Crystals that contain selenium: calculated mean nearest-neighbour distance, longitudinal speed of sound, transverse speed of sound and band gap

The table below lists the mean nearest-neighbour distance, longitudinal speed of sound, transverse speed of sound and band gap of 10 crystals that contain selenium, calculated with LDA in SIESTA.

```
crystal         structure  mean nearest-neighbour distance (Å)  longitudinal speed of sound (km/s)  transverse speed of sound (km/s)  band gap (eV)
BiSbSe3              C2/m                                 2.74                                 3.2                               1.7            0.0
ZnHgTeSe             P3m1                                 2.56                                 3.2                               1.4            0.0
CdHgSeS              Ima2                                 2.55                                 3.5                               1.4            0.0
InAgTeSe       I2_12_12_1                                 2.63                                 3.5                               1.5            0.0
NaGa2AgSe4            I-4                                 2.47                                 3.7                               1.5            0.9
Mg3CdTe2SeS          Pmm2                                 2.58                                 4.0                               1.9            1.5
GeSe            NiAs type                                 2.81                                 4.4                               2.4            0.0
Li2Se        antifluorite                                 2.55                                 5.0                               3.1            3.0
Mg2SeS                 Cm                                 2.47                                 5.2                               2.4            2.9
RuSe2                Pa-3                                 2.46                                 6.0                               3.5            0.0
```

Crystals with a higher transverse speed of sound mostly have a higher longitudinal speed of sound as well, though not in every case. Compare BiSbSe3 with CdHgSeS. The transverse speed of sound of BiSbSe3 is higher (1.7 km/s against 1.4 km/s), yet its longitudinal speed of sound (3.2 km/s) is lower than that of CdHgSeS (3.5 km/s). Mean transverse speed of sound: 1.6 km/s for the 3 crystals that contain tellurium, 2.3 km/s for all others.